I calculated formation energy and mean nearest-neighbour distance for 15 crystals that contain niobium with LDA, using Quantum ESPRESSO. The results are collected in the table below. Unlike the other values, the mean atomic mass follows from the formula alone.

```
crystal    structure  formation energy (eV/atom)  mean nearest-neighbour distance (Å)  mean atomic mass (u)
NbP        rock salt                      −0.709                                 2.50                  61.9
Nb2WMo          P2/m                      −0.077                                 2.75                 116.4
NbBO4       I4_1/amd                      −3.002                                 1.55                  28.0
NbAlCo2       P4/mmm                      −0.396                                 2.47                  59.4
Hf4Nb3          Imm2                       0.167                                 2.76                 141.8
Ta2NbC3         Ima2                      −0.108                                 2.14                  81.8
NbIrRu2O8       Cmm2                      −1.753                                 1.94                  51.3
NbP           I4_1md                      −1.117                                 2.51                  61.9
LiNbMnO4        Imma                      −2.383                                 1.95                  31.3
ZrNbN2         P-6m2                      −1.835                                 2.20                  53.0
BaSrNb2O6     P4/mmm                      −3.256                                 2.17                  50.7
TaNb2VN4        Pmm2                      −1.550                                 2.14                  59.2
NbReB4         P-6m2                      −0.404                                 1.92                  53.7
Ti3Nb2N5        R-3m                      −1.894                                 2.11                  39.9
NbSe2       P6_3/mmc                      −0.904                                 2.57                  83.6
```

The formation energy and the mean atomic mass tend to rise together: a higher formation energy usually comes with a higher mean atomic mass. An exception is NbAlCo2: its formation energy (−0.396 eV/atom) is higher than that of NbSe2 (−0.904 eV/atom), yet its mean atomic mass (59.4 u) is lower than that of NbSe2 (83.6 u). Another exception concerns NbReB4 and NbP (I4_1md): NbReB4 has the higher formation energy (−0.404 eV/atom against −1.117 eV/atom), yet its mean atomic mass is lower than that of NbP (I4_1md) (53.7 u against 61.9 u). I separated the 4 crystals that contain oxygen from the rest. Their mean formation energy is −2.599 eV/atom, that of the rest −0.802 eV/atom.